The table lists the densities of states near the Fermi level of 15 crystals of three elements, calculated with PBE in GPAW. The column for mean atomic mass is taken from the formula of each crystal rather than calculated.

```
crystal   structure  mean atomic mass (u)  DOS within 0.2 eV of the Fermi level (states/eV per atom)
NbAlB4         Pmmm                 27.19                                                       0.22
Li4InGe       P-6m2                 35.87                                                       0.32
Co3NiSi4         R3                 43.48                                                       0.40
SiGe4C3        P3m1                 44.33                                                       0.17
Al2CoMo      P4/mmm                 52.21                                                       0.64
SrCo2Ge2     I4/mmm                 70.15                                                       0.48
SrZn2Ga2     P4/nmm                 71.57                                                       0.35
CoCuRu         I4mm                 74.52                                                       1.20
TiPtSi2      Pmn2_1                 74.78                                                       0.43
TaWC2          P3m1                 97.20                                                       0.59
HfSnSe4        Cmmm                102.18                                                       0.20
PtIrSi2      Pmn2_1                110.87                                                       0.14
NaBiTe2      P4/mmm                121.79                                                       0.23
KHg4As3      P4/mmm                133.28                                                       0.35
Au3PdSn4       P2/m                146.52                                                       0.34
```

We see no clear link between the mean atomic mass and the density of states near the Fermi level among these crystals.